Density and lattice parameter a for a set of crystals of space group Imm2 that contain germanium

Table entries give the density and lattice parameter a for 6 crystals of space group Imm2 that contain germanium. These values come from CHGNet 0.3.0 calculations carried out in the chgnet package. The mean atomic mass is not a calculated result. It follows directly from the chemical formula.

```
crystal,mean atomic mass (u),density (g/cm³),a (Å)
Sc2GeTe2Se2,82.24,5.09,5.63
Ge9Sn,77.24,5.12,4.13
SiGe,50.36,3.61,3.98
Si5Ge,35.51,2.81,3.89
SiGe2,57.78,4.22,4.00
SiGeC14,16.80,4.09,5.26
```

The table shows a tendency for the density to grow as the lattice parameter a grows. The tendency does not hold for Sc2GeTe2Se2 and Ge9Sn: Sc2GeTe2Se2 has the larger lattice parameter a, 5.63 Å against 4.13 Å, but a lower density, 5.09 g/cm³ against 5.12 g/cm³. The lattice parameter a ranges from 3.89 Å for Si5Ge to 5.63 Å for Sc2GeTe2Se2.